# Density and volume per atom for a set of crystals of space group R3m that contain phosphorus

Listed are 10 crystals of space group R3m that contain phosphorus together with their density and volume per atom. The values were calculated in GPAW with r2SCAN+D3(BJ).

```
crystal	density (g/cm³)	volume per atom (Å³)
AlBP2	2.6	15.866
AsP	4.7	18.768
SiP	2.4	20.376
AlGa3AsP3	4.0	20.853
Ga2AsP	4.8	21.406
Al2AsP	3.1	21.452
AlGa3As3P	4.6	21.997
GaInAsP	5.0	23.977
SnP	4.7	26.426
In2AsP	5.2	26.604
```

Taken as a whole, the data suggest that a higher density is usually accompanied by a larger volume per atom. AsP and Al2AsP illustrate that the relation is not strict: AsP has the higher density of the two (4.7 g/cm³ against 3.1 g/cm³), yet the smaller volume per atom (18.768 Å³ against 21.452 Å³). The density equals the mean atomic mass divided by the volume per atom. With the mass in u and the volume in Å³, multiplying by 1.6605 gives the density in g/cm³.